Calculated densities of states near the Fermi level of crystals of space group Cmm2

Using FLEUR with PBE, I obtained the densities of states near the Fermi level of 7 crystals of space group Cmm2, listed in the table below. Before these calculations, I relaxed all structures with PBEsol. Note on the mean atomic mass: it follows from the formula and does not depend on the calculations.

| crystal | mean atomic mass (u) | DOS within 0.2 eV of the Fermi level (states/eV per atom) |
|---|---|---|
| TaW2Mo | 161.1 | 0.39 |
| TaNbW2 | 160.4 | 0.66 |
| TiTaW2 | 149.1 | 1.11 |
| Pd5Pt3 | 139.7 | 1.93 |
| Cu5Ir3 | 111.8 | 0.70 |
| Co5Ir3 | 108.9 | 1.38 |
| Ni5Ir3 | 108.8 | 1.60 |

I obtain the highest density of states near the Fermi level for Pd5Pt3, with 1.93 states/eV per atom, and the lowest for TaW2Mo, with 0.39 states/eV per atom. In general, the density of states near the Fermi level is lower where the mean atomic mass is higher, though not in every case. For Pd5Pt3 and Co5Ir3, the trend is reversed: Pd5Pt3 has the higher mean atomic mass of the two (139.7 u and 108.9 u), but the density of states near the Fermi level of Pd5Pt3 (1.93 states/eV per atom) is higher than that of Co5Ir3 (1.38 states/eV per atom). Averaged over the 3 crystals that contain tantalum, the density of states near the Fermi level is 0.72 states/eV per atom. For the remaining crystals, the mean is 1.40 states/eV per atom.